The formation energy, mean nearest-neighbour distance and density in this table belong to 13 crystals of space group Imm2 and result from calculations with PBEsol in VASP. The mean atomic mass is not a result of the calculations. It follows directly from the formula.

| crystal | formation energy (eV/atom) | mean nearest-neighbour distance (Å) | mean atomic mass (u) | density (g/cm³) |
|---|---|---|---|---|
| YTaW2Mo2 | 0.1013 | 2.8188 | 138.24 | 12.752 |
| Hg5TeSe2S2 | -0.1642 | 2.6293 | 135.26 | 7.849 |
| BiSb3Te4Se2 | -0.0244 | 3.0018 | 124.26 | 7.057 |
| In3BiAsP | -0.0641 | 2.6584 | 109.89 | 6.050 |
| Cd4HgSe5 | -0.4850 | 2.6394 | 104.51 | 6.113 |
| TaWC2 | -0.2374 | 2.1925 | 97.20 | 14.941 |
| TaNbAsP | -0.8677 | 2.5381 | 94.94 | 9.681 |
| AlGa6Sb7 | -0.1171 | 2.6477 | 92.69 | 5.370 |
| MgHg2S3 | -0.5810 | 2.4805 | 86.94 | 5.911 |
| Zr3Hf2SiCN3 | -1.3190 | 2.2752 | 71.28 | 8.963 |
| MgZnW2N4 | -0.7615 | 2.1253 | 64.17 | 10.968 |
| ZrHfTiN3 | -1.9352 | 2.1873 | 59.93 | 9.129 |
| KYCrO3 | -2.1937 | 2.0687 | 38.00 | 4.782 |

The density ranges from 4.782 g/cm³ for KYCrO3 up to 14.941 g/cm³ for TaWC2. This set of crystals shows no clear link between mean atomic mass and density. The 3 crystals that contain tungsten have a mean density of 12.887 g/cm³. The others average 7.090 g/cm³.